For this table I ran GPAW with PBEsol on 10 crystals of space group P-6m2 and took their density of states near the Fermi level and volume per atom from the output.

| crystal | DOS within 0.2 eV of the Fermi level (states/eV per atom) | volume per atom (Å³) |
|---|---|---|
| Al5CuAg4 | 0.258 | 15.69 |
| Na6GeS | 0.274 | 25.22 |
| Y2TlAs3 | 0.320 | 24.59 |
| Nb4WC2N3 | 0.346 | 10.64 |
| CuHg4As3 | 0.378 | 22.13 |
| Au2SnBi | 0.418 | 24.02 |
| ScZrInC | 0.608 | 17.86 |
| BaPtPb | 0.630 | 29.35 |
| LuMg6Sc | 0.870 | 22.95 |
| Fe4TeSeS2 | 1.009 | 13.58 |

I looked for a trend between density of states near the Fermi level and volume per atom, but the values look scattered. I get the largest volume per atom for BaPtPb (29.35 Å³) and the smallest volume per atom for Nb4WC2N3 (10.64 Å³).